### Calculated birefringence, elastic constant C12 and entropy at 298 K: crystals that contain barium

The table below collects the birefringence, elastic constant C12 and entropy at 298 K for 9 crystals that contain barium, computed with PBEsol in VASP.

| crystal | structure | birefringence, extraordinary less ordinary index | C12 (GPa) | entropy at 298 K (J/(K·mol of atoms)) |
|---|---|---|---|---|
| Ba2SnO4 | I4/mmm | 0.0310 | 53 | 27.9 |
| Ba2HfO4 | I4/mmm | 0.0260 | 59 | 29.1 |
| BaF2 | fluorite | 0.0000 | 46 | 31.8 |
| BaO | rock salt | 0.0000 | 49 | 36.6 |
| BaCl2 | fluorite | 0.0000 | 22 | 40.8 |
| Ba2ZrTiO6 | Fm-3m | 0.0000 | 98 | 23.5 |
| Ba2ZnTeO6 | Fm-3m | 0.0000 | 108 | 24.4 |
| BaMoO4 | I4_1/a | −0.0039 | 58 | 25.2 |
| BaSb2O6 | P-31m | −0.1455 | 99 | 21.3 |

Of all the crystals here, Ba2ZnTeO6 gives the highest elastic constant C12, 108 GPa, and BaCl2 the lowest elastic constant C12, 22 GPa. Most of the time, the crystal with the higher elastic constant C12 is the one with the lower entropy at 298 K. Not every pair fits. With 59 GPa, Ba2HfO4 has a higher elastic constant C12 than Ba2SnO4 (53 GPa), and still its entropy at 298 K of 29.1 J/(K·mol of atoms) is higher than that of Ba2SnO4, 27.9 J/(K·mol of atoms).